Films with (110) faces, computed electron affinity, mean nearest-neighbour distance and ionisation energy

Below are electron affinity, mean nearest-neighbour distance and ionisation energy of 8 films with (110) faces. The values come from LDA calculations run in CP2K.

| crystal | crystal structure | film | electron affinity (eV) | mean nearest-neighbour distance (Å) | ionisation energy (eV) |
|---|---|---|---|---|---|
| CdSe(110) | zinc blende | 6.5 Å | 4.2 | 2.5766 | 5.695 |
| Mn2As2O7(110) | C2/m | 15.7 Å | 4.5 | 1.7611 | 4.959 |
| GaP(110) | zinc blende | 9.7 Å | 4.6 | 2.3212 | 5.420 |
| GaN(110) | zinc blende | 6.4 Å | 4.5 | 1.8769 | 6.099 |
| GaSb(110) | zinc blende | 17.3 Å | 4.2 | 2.6144 | 4.584 |
| Zn2Ge2BiAs3(110) | – | 8 Å, Bi at the surface | 4.3 | 2.4159 | 4.488 |
| BAs(110) | zinc blende | 6.8 Å | 4.9 | 2.0023 | 5.393 |
| ZnTe(110) | zinc blende | 12.8 Å | 3.4 | 2.5784 | 5.209 |

At the top of the electron affinity range is BAs(110) with 4.9 eV. At the bottom is ZnTe(110) with 3.4 eV. The table shows electron affinity falling as mean nearest-neighbour distance rises. Crystals with a larger mean nearest-neighbour distance mostly have a smaller electron affinity. BAs(110) and Mn2As2O7(110) go against this tendency. BAs(110) has the larger mean nearest-neighbour distance (2.0023 Å against 1.7611 Å), yet its electron affinity is larger: 4.9 eV against 4.5 eV. The 3 crystals that contain arsenic have a mean electron affinity of 4.6 eV. The others average 4.2 eV.